This screening covered 11 crystals of four elements. Their volume per atom and minimum direct gap were computed with PBEsol+U in VASP and are collected in the table.

| crystal | volume per atom (Å³) | minimum direct gap (eV) |
|---|---|---|
| Zn2SiSnO6 (R3) | 9.71 | 3.02 |
| LuScAl2O6 (P4/mmm) | 9.53 | 2.11 |
| HfTiPb2O6 (I4mm) | 13.16 | 2.58 |
| MgTiSb2S6 (R3) | 21.56 | 0.80 |
| ZnCd3Se2S2 (P3m1) | 24.86 | 0.80 |
| CdCu2SnO4 (C2/m) | 13.82 | 0.90 |
| LuZn3As2P (P-6m2) | 24.22 | 1.04 |
| CaTiSb2S6 (R3) | 22.93 | 0.74 |
| Sr2TiSnO6 (P4/mmm) | 12.83 | 2.89 |
| Be4CdSe4S (Imm2) | 18.29 | 2.25 |
| ZrHfN2O (I4mm) | 17.28 | 2.00 |

Zn2SiSnO6 has the largest minimum direct gap in the set, at 3.02 eV, while the smallest minimum direct gap belongs to CaTiSb2S6, at 0.74 eV. In this set, a larger minimum direct gap generally comes with a smaller volume per atom, although the relation is not strict. Compare HfTiPb2O6 and LuScAl2O6. The minimum direct gap of HfTiPb2O6 (2.58 eV) is larger than that of LuScAl2O6 (2.11 eV), but the volume per atom of HfTiPb2O6 (13.16 Å³) is larger than that of LuScAl2O6 (9.53 Å³).